**Crystals that contain iron: densities**

The table contains 15 crystals that contain iron together with their densities, which were calculated with PBE in the unnamed code. The mean atomic mass in the table was not a result of the calculations but followed directly from the formula of each crystal.

```
crystal,density (g/cm³),mean atomic mass (u)
InFe2Co4Sb (R-3m),8.991,73.00
GaFeSbAsO6 (R3),5.152,41.82
LaFe2Ir2As12 (C2/m),8.269,90.24
Mn3Fe3Sn2 (P-6m2),8.522,71.22
Fe7NiB4 (Amm2),7.591,41.07
TaFeO4 (I-4m2),6.608,50.13
Fe7Sn4 (P-6m2),8.352,78.70
Fe4NiPtB6 (C2/m),8.879,45.17
Nd2FeO4 (I4/mmm),7.472,58.33
Fe3Pt2 (C2/m),13.491,111.54
FeCoB2 (Pmn2_1),7.199,34.10
Fe4NiPd3B8 (Cm),8.087,42.99
Ti2FeCo (P4/mmm),6.672,52.63
Al3FeCo (Cm),5.064,39.14
FeSi (C2/m),5.708,41.97
```

Fe3Pt2 came out with the highest density, 13.491 g/cm³, and Al3FeCo with the lowest density, 5.064 g/cm³. When the crystals were compared, those with a higher mean atomic mass mostly also had a higher density. This did not hold for TaFeO4 and Fe7NiB4. The mean atomic mass of TaFeO4 was higher, 50.13 u against 41.07 u, yet its density was lower, 6.608 g/cm³ against 7.591 g/cm³. The volume per atom explained why TaFeO4 was less dense than Fe7NiB4 despite its heavier atoms: it was 12.597 Å³ for TaFeO4 against 8.984 Å³ for Fe7NiB4.

With PBE, volumes tend to be slightly too large and densities slightly too low.